**The density and isotopically pure lattice thermal conductivity at 300 K of crystals that contain beryllium**

The table below lists the calculated density and isotopically pure lattice thermal conductivity at 300 K of 9 crystals that contain beryllium, obtained with PBEsol in VASP.

```
crystal       structure  density (g/cm³)  lattice thermal conductivity at 300 K, single isotopes (W/(m K))
Be2C       antifluorite            2.482                                                            112.92
Be8SeS7           F-43m            2.686                                                             88.76
Be2TeSe           P-4m2            4.794                                                             85.63
Be4TeS3           P-43m            3.366                                                             54.79
BeGeAs2           I-42d            4.893                                                             42.84
Zn2BeS3            P3m1            3.720                                                             24.54
Zn2BeSe2S          Imm2            4.692                                                             15.68
NaBeP          P6_3/mmc            2.064                                                             14.34
KBe2BO3F2           R32            2.397                                                              2.97
```

We find no consistent pattern linking the density to the isotopically pure lattice thermal conductivity at 300 K in this table. Among these crystals, BeGeAs2 has the highest density at 4.893 g/cm³, while NaBeP has the lowest at 2.064 g/cm³.